**Mean nearest-neighbour distance, lattice parameter c, density and minimum direct gap computed for a set of crystals of space group Pmn2_1**

For 8 crystals of space group Pmn2_1, the mean nearest-neighbour distance, lattice parameter c, density and minimum direct gap were calculated with LDA using Quantum ESPRESSO, and the results are given below.

```
crystal  mean nearest-neighbour distance (Å)   c (Å)  density (g/cm³)  minimum direct gap (eV)
GaInN2                                 1.973  5.3606              6.8                    0.564
InHO2                                  1.432  5.2230              6.5                    2.179
GaHO2                                  1.378  4.8458              5.6                    3.811
Cd2SeS                                 2.522  6.7930              5.5                    0.587
SiGeO4                                 1.800  4.2625              5.4                    3.228
GaInP2                                 2.377  6.4877              4.7                    0.888
AlHO2                                  1.367  4.6567              3.7                    6.409
Al2PN                                  1.999  5.4533              2.9                    0.212
```

Of all entries, the minimum direct gap of AlHO2 was largest (6.409 eV), and that of Al2PN was smallest (0.212 eV). Minimum direct gap and mean nearest-neighbour distance tended to move in opposite directions: where the minimum direct gap was larger, the mean nearest-neighbour distance was mostly smaller. One exception was Cd2SeS: its minimum direct gap was larger than that of Al2PN (0.587 eV against 0.212 eV), yet its mean nearest-neighbour distance was larger (2.522 Å against 1.999 Å). The comparison of GaInP2 with GaInN2 gave another exception. GaInP2 had the larger minimum direct gap, at 0.888 eV against 0.564 eV, and yet its mean nearest-neighbour distance was larger, at 2.377 Å against 1.973 Å. Averaged over the 4 crystals that contain oxygen, the minimum direct gap was 3.907 eV. For the remaining crystals the mean was 0.563 eV.